None of the values in this table are measured. The band gaps of these 18 crystals of space group Cm come from PBE calculations carried out in VASP. Do not confuse the mean atomic mass with the calculated values. It is taken from the formula.

\begin{tabular}{lrr}
\hline
crystal & band gap (eV) & mean atomic mass (u) \\
\hline
Al8As7 & 0.00 & 49.35 \\
H & 9.22 & 1.01 \\
CuOs & 0.00 & 126.89 \\
Si5N & 0.00 & 25.74 \\
HfIn4SiO6 & 0.56 & 63.49 \\
La2SnO4 & 1.83 & 65.79 \\
CdHg5Te6 & 0.00 & 156.75 \\
BiTe & 0.00 & 168.29 \\
PbSe & 0.48 & 143.09 \\
CsI & 3.90 & 129.91 \\
ZrTiAl2O7 & 2.53 & 27.73 \\
PbS & 0.64 & 119.63 \\
Si2B3 & 0.00 & 17.72 \\
Cd2S & 0.25 & 85.63 \\
Be3Br & 0.00 & 26.74 \\
CdS & 0.91 & 72.23 \\
PbO & 0.19 & 111.60 \\
Ta5W3 & 0.00 & 182.03 \\
\hline
\end{tabular}

Sorting the table by mean atomic mass does not put the band gap in any recognisable order. Along PbO 0.19 eV, PbS 0.64 eV, PbSe 0.48 eV, where one element moves down its group, the band gap follows no single direction. With PBE, calculated band gaps usually come out smaller than measured ones.